### Calculated minimum optical phonon frequency and elastic constant C44 of crystals that contain antimony

We calculated the minimum optical phonon frequency and elastic constant C44 of 19 crystals that contain antimony with PBE+D3 in CP2K and give the results in the table.

| crystal | structure | min. optical phonon at Γ (cm⁻¹) | C44 (GPa) |
|---|---|---|---|
| AuSbSeS | R3m | 34.29 | 0.95 |
| AlBSbN | P-6m2 | −232.35 | 5.81 |
| BaSb2 | P6/mmm | −62.63 | 10.13 |
| BiSbTe2Se | R3m | 43.75 | 14.41 |
| BiSb3S6 | R3m | 19.73 | 19.53 |
| GaIn2Sb3 | P3m1 | 31.02 | 19.95 |
| AlIn3SbAs3 | P3m1 | 31.03 | 20.84 |
| Sb2Se3 | R-3m | 54.07 | 21.31 |
| InAlSb2 | R3m | 38.52 | 21.59 |
| LiSbTe2 | R-3m | 20.35 | 21.66 |
| LiSbSe2 | R-3m | 50.39 | 25.02 |
| Ca4SbAs | I4mm | 78.84 | 26.26 |
| Al2SbAs | P3m1 | 56.77 | 27.31 |
| LiSbS2 | R-3m | 47.12 | 27.34 |
| Sb2Te2S | R3m | 50.47 | 29.99 |
| Al2SbAs | R3m | 60.68 | 30.82 |
| Al3SbAsP | P3m1 | 54.93 | 33.22 |
| Al3Sb2As | I-4m2 | 63.55 | 42.22 |
| Al4SbAs3 | P-43m | 83.20 | 48.85 |

- Sorting by elastic constant C44 roughly sorts by minimum optical phonon frequency as well, in the same direction.
- Compare LiSbTe2 and BiSbTe2Se: the elastic constant C44 is 21.66 GPa for LiSbTe2 and 14.41 GPa for BiSbTe2Se, while the minimum optical phonon frequency is 20.35 cm⁻¹ and 43.75 cm⁻¹. So here the higher elastic constant C44 goes with the lower minimum optical phonon frequency.
- A further case is BiSb3S6 compared with AuSbSeS. Although BiSb3S6 has the higher elastic constant C44 of the two, at 19.53 GPa against 0.95 GPa, it shows the lower minimum optical phonon frequency, 19.73 cm⁻¹ against 34.29 cm⁻¹.
- No crystal here has a minimum optical phonon frequency above that of Al4SbAs3, which is 83.20 cm⁻¹, and none has one below that of AlBSbN, which is −232.35 cm⁻¹.

A few words on reading the phonon table: any frequency listed as negative is really imaginary, and an imaginary mode shows that the structure is not stable in this form.